# Films with (10-10) faces that contain sulfur: surface energy, mean nearest-neighbour distance and band gap

The table below lists the calculated surface energy, mean nearest-neighbour distance and band gap of 16 films with (10-10) faces that contain sulfur, obtained with PBEsol in the unnamed plane-wave code.

```
crystal,crystal structure,film,surface energy (J/m²),mean nearest-neighbour distance (Å),band gap (eV)
Sn3Te2S(10-10),P-3m1,3.7 Å,0.54,2.801,0.0
Pb2SeS(10-10),R-3m,4.9 Å,0.33,2.774,1.1
PbSnS2(10-10),R-3m,8.3 Å,0.41,2.664,0.4
LuS(10-10),NiAs type,15.7 Å,1.05,2.662,0.0
K2HfSb2S6(10-10),P-3,11.7 Å,0.38,2.590,1.5
ZrS(10-10),NiAs type,8.7 Å,1.43,2.542,0.0
Mg2SnS3(10-10),P-3m1,16.4 Å,0.78,2.531,0.8
MgCd5SeS5(10-10),P31m,18.6 Å,0.40,2.483,1.6
CdS(10-10),wurtzite,14.3 Å,0.39,2.479,1.3
In2S3(10-10),R-3c,7.6 Å,0.34,2.474,1.5
Hf3As2S3(10-10),P-62m,12.3 Å,1.53,2.466,0.0
NbS(10-10),NiAs type,16.9 Å,1.10,2.449,0.0
Zn2CdHg3Se3S3(10-10),P31m,12.4 Å,0.26,2.407,1.0
ZnHgS2(10-10),P6_3mc,3.4 Å,0.24,2.288,1.4
Al2S3(10-10),R-3c,3.5 Å,0.30,2.281,2.9
CoS(10-10),NiAs type,5.7 Å,0.55,2.221,0.0
```

Band gap and surface energy tend to move in opposite directions here, a larger band gap mostly coming with a lower surface energy. Compare MgCd5SeS5(10-10) with Zn2CdHg3Se3S3(10-10). With 1.6 eV against 1.0 eV, MgCd5SeS5(10-10) has the larger band gap, and still its surface energy is higher: 0.40 J/m² against 0.26 J/m².